Computed Young's modulus and elastic constant C13 for crystals of space group P3m1

Calculations with PET-MAD-S 1.6, run in UPET 0.3.1, supply the Young's modulus and elastic constant C13 of the 17 crystals of space group P3m1 in the table.

```
crystal      Young's modulus (GPa)  C13 (GPa)
MgPbSeS                         79      30.55
CdHg2Te3                        24      27.38
GaIn3Sb2As2                     66      26.75
Nb2WCN2                        485     121.44
MgZn2AsP                        83      35.45
Cd5HgTe4Se2                     29      28.67
Al3SbAs2                        87      31.29
Mg2Zn4Se3S3                     68      36.03
GaInBiP                         46      33.54
Hg4TeSe2S                       36      31.54
SiGe4Sn                         86      32.51
ScAlIn2N4                      159     107.48
ZrHfW2C2                       212     139.47
MgZn2SeS2                       71      38.30
HfTi2MoN4                      431      88.70
GeSn2Pb                         51      25.63
TiMoCN                         381     134.15
```

The table shows a tendency for the elastic constant C13 to increase along with the Young's modulus. One exception involves Al3SbAs2 and Mg2Zn4Se3S3. Although Al3SbAs2 has the higher Young's modulus, with 87 GPa against 68 GPa, its elastic constant C13 of 31.29 GPa is lower than that of Mg2Zn4Se3S3, 36.03 GPa.